The following table gives calculated mean nearest-neighbour distances for 15 crystals that contain nitrogen. The calculations used PBEsol and were carried out with VASP. Mean atomic masses are derived from the formulas and do not depend on the calculations.

| crystal | structure | mean atomic mass (u) | mean nearest-neighbour distance (Å) |
|---|---|---|---|
| Al3Ga4N7 | R3m | 32.7 | 1.9129 |
| YTi2AlN4 | P-42m | 33.5 | 1.9888 |
| Al2GaPN2 | P3m1 | 30.4 | 1.9909 |
| GaInN2 | P3m1 | 53.1 | 1.9928 |
| TiMoN | P2_1/c | 52.6 | 2.0239 |
| HfVN2 | P-6 | 64.4 | 2.0269 |
| Mn6ZnAgCN | P4/mmm | 52.9 | 2.0486 |
| VPb3N3 | Cmcm | 102.1 | 2.0951 |
| FeWN2 | P6_3/mmc | 66.9 | 2.1096 |
| Ba3Sr3Co2N6 | P-6 | 62.6 | 2.1296 |
| Ti2Nb2CN3 | I4/mmm | 41.9 | 2.1412 |
| Ta2Nb5N7 | C2/m | 66.0 | 2.1648 |
| HfMoCN | P3m1 | 75.1 | 2.1976 |
| Ga2In2As3N | Pm | 76.0 | 2.2921 |
| In5AsP3N | Imm2 | 75.6 | 2.4566 |

Within the table, the mean nearest-neighbour distance is largest for In5AsP3N, at 2.4566 Å, and smallest for Al3Ga4N7, at 1.9129 Å. In general, a higher mean atomic mass is accompanied by a larger mean nearest-neighbour distance, with some exceptions. HfVN2 and Ti2Nb2CN3 run against the tendency: with a mean atomic mass of 64.4 u against 41.9 u, HfVN2 has the higher mean atomic mass, whereas its mean nearest-neighbour distance, 2.0269 Å against 2.1412 Å, is smaller.